Table of electron affinity, ionisation energy and band gap for films that contain arsenic

Ran 9 films that contain arsenic in the unnamed plane-wave code with r2SCAN+rVV10. The table lists the resulting electron affinity, ionisation energy and band gap. Note on geometry. Relaxed earlier with PBEsol, a different method.

```
crystal,crystal structure,film,electron affinity (eV),ionisation energy (eV),band gap (eV)
Mg2As2O7(110),C2/m,15.3 Å,3.89,7.990,4.104
In3AsPN(11-20),P3m1,4.0 Å,3.75,5.620,1.869
AlIn4As2P3(11-20),R3m,4.2 Å,3.59,5.611,2.023
AlInAsP(11-20),R3m,8.1 Å,4.02,5.590,1.573
GaIn3AsN3(11-20),P3m1,3.6 Å,3.94,5.566,1.628
AlGa4SbAs4(010),Cm,4.1 Å,3.68,5.443,1.767
Ga5Sb3AsP(100),–,"8 Å, P at the surface",3.98,4.996,1.016
Ga5Sb3AsN(100),–,"8 Å, N at the surface",3.95,4.932,0.982
Ga5Sb3As2(100),–,"8 Å, As at the surface",3.96,4.916,0.956
```

For electron affinity, AlInAsP(11-20) is at the top with 4.02 eV and AlIn4As2P3(11-20) at the bottom with 3.59 eV. Crystals with a larger electron affinity mostly have a smaller band gap. Not without exceptions. One case that does not fit: Mg2As2O7(110) against AlGa4SbAs4(010). The electron affinity of Mg2As2O7(110) is larger (3.89 eV against 3.68 eV). Its band gap is larger (4.104 eV against 1.767 eV). Same for AlInAsP(11-20) and Ga5Sb3AsN(100). AlInAsP(11-20) has the larger electron affinity, 4.02 eV against 3.95 eV. Its band gap of 1.573 eV is still larger than the 0.982 eV of Ga5Sb3AsN(100). Of these crystals, 3 contain aluminium. Their electron affinities average 3.76 eV, against 3.91 eV for the others.